The table below lists the substitution energy and distance to the site's neighbours of 15 point defects in crystals that contain silicon, all calculated with MACE-MPA-0 in MACE.

```
crystal    crystal structure                             defect  substitution energy (eV)  mean distance to neighbours (Å)
SiGeSn2O8               C2/m         Bi-doped, cell of 36 atoms                      2.87                            2.196
HfTiSi2               Pmc2_1         Ag-doped, cell of 32 atoms                      2.73                            2.785
Co3IrSi4                  R3         Sb-doped, cell of 32 atoms                      2.33                            2.696
TiSiO4                    P2         Nb-doped, cell of 36 atoms                      1.52                            1.870
WSiC2                    R3m          B-doped, cell of 28 atoms                      1.03                            1.691
CrSiTe3                    –  Fe-doped, sheet, cell of 30 atoms                      0.81                            2.748
Si7Ge                 P2_1/m         Sb-doped, cell of 32 atoms                      0.67                            2.582
Pt2Si                   P31m         Ag-doped, cell of 27 atoms                      0.57                            2.878
TiTaSi4                 C2/m         Ge-doped, cell of 36 atoms                      0.39                            2.626
SiGe                    Imm2         Sb-doped, cell of 32 atoms                      0.32                            2.625
HfTi3Si8                C222         Zr-doped, cell of 24 atoms                      0.11                            2.783
Si5Ge                   P2/m         As-doped, cell of 24 atoms                      0.08                            2.473
Si4Ge3C                 Amm2         Sb-doped, cell of 32 atoms                      0.01                            2.546
LaAlSi                I4_1md         Ge-doped, cell of 30 atoms                     −0.11                            2.509
Si3Ge5Sn2                R3m         Ga-doped, cell of 30 atoms                     −0.14                            2.486
```

The distance to the site's neighbours ranges from 1.691 Å for B-doped WSiC2 up to 2.878 Å for Ag-doped Pt2Si. Across these entries, the substitution energy does not follow the distance to the site's neighbours in any recognizable way. Ag-doped HfTiSi2 and Zr-doped HfTi3Si8 have nearly the same distance to the site's neighbours, 2.785 Å and 2.783 Å, but clearly different values of the substitution energy, 2.73 eV and 0.11 eV.